Calculated formation energy, volume per atom and net spin moment per atom in crystals of space group P2 that contain oxygen

The table lists formation energy, volume per atom and net spin moment per atom for 9 crystals of space group P2 that contain oxygen. All values were calculated with PBE+U in VASP.

| crystal | formation energy (eV/atom) | volume per atom (Å³) | net moment per atom (μB) |
|---|---|---|---|
| MnAgGe2O6 | -1.668 | 16.18 | 0.0 |
| HfNb2MnO8 | -3.150 | 12.29 | 0.0 |
| Ga7NiBi4O18 | -1.956 | 13.50 | 0.0 |
| Tl4Fe3CoO8 | -1.169 | 13.84 | 0.1 |
| Mn11NiO16 | -1.980 | 11.65 | 0.1 |
| Al7FeBi4O18 | -2.713 | 12.59 | 0.2 |
| YCoW2O8 | -2.438 | 12.51 | 0.2 |
| HfTa2CoO8 | -3.193 | 11.88 | 0.2 |
| NaV6CuO12 | -2.276 | 13.19 | 0.4 |

In most pairs of crystals, the one with the higher formation energy also has the larger volume per atom. One exception is Mn11NiO16. Its formation energy of -1.980 eV/atom exceeds the -2.713 eV/atom of Al7FeBi4O18. Its volume per atom, 11.65 Å³, is nevertheless smaller than the 12.59 Å³ of Al7FeBi4O18. The formation energy ranges from -3.193 eV/atom for HfTa2CoO8 to -1.169 eV/atom for Tl4Fe3CoO8.